We calculate shear modulus and elastic constant C13 for 8 crystals that contain arsenic with PET-OMAD-S, running UPET, and list the results below.

```
crystal       structure  shear modulus (GPa)  C13 (GPa)
Cu6AsP           P4/mmm                 37.6        111
YCuAs2           P4/nmm                 41.9         60
Al3As2P           I-4m2                 37.3         55
B3Sb2As            P3m1                 79.6         41
AlGa4As5            R3m                 37.0         32
Ga4In3Sb2As5        R3m                 26.1         30
Al4In3Sb4As3        R3m                 25.0         29
In5Sb4As            R3m                 20.7         26
```

Among these crystals, B3Sb2As shows the highest shear modulus (79.6 GPa), while In5Sb4As shows the lowest (20.7 GPa). We see a general tendency for a higher elastic constant C13 to go with a higher shear modulus. Compare Cu6AsP with B3Sb2As: the elastic constant C13 of Cu6AsP is higher (111 GPa against 41 GPa), and still its shear modulus is lower, at 37.6 GPa against 79.6 GPa.